### Crystals of space group Pmc2_1: lattice parameter c, band gap, lattice parameter b and volume per atom

For 7 crystals of space group Pmc2_1 we calculated lattice parameter c, band gap, lattice parameter b and volume per atom with rSCAN, using VASP 6.6.1, and collected the results in the table.

| crystal | c (Å) | band gap (eV) | b (Å) | volume per atom (Å³) |
|---|---|---|---|---|
| GaAlP2 | 6.341 | 1.704 | 6.663 | 20.34 |
| ZrPtSi2 | 6.116 | 0.000 | 6.914 | 16.58 |
| PdPtGe2 | 5.766 | 0.000 | 6.203 | 16.31 |
| WMoN2 | 5.654 | 0.000 | 4.998 | 10.07 |
| PdIrGe2 | 5.580 | 0.000 | 6.262 | 15.88 |
| TiSiO4 | 5.117 | 4.128 | 7.529 | 18.06 |
| GaAlN2 | 5.088 | 3.593 | 5.436 | 10.87 |

In most pairs, the crystal with the larger lattice parameter b also has the larger volume per atom. ZrPtSi2 and GaAlP2 go against this. The lattice parameter b is 6.914 Å for ZrPtSi2 and 6.663 Å for GaAlP2, while the volume per atom is 16.58 Å³ for ZrPtSi2 and 20.34 Å³ for GaAlP2, so ZrPtSi2 has the smaller volume per atom despite its larger lattice parameter b. For the volume per atom, the two ends of the table are WMoN2 at 10.07 Å³ and GaAlP2 at 20.34 Å³.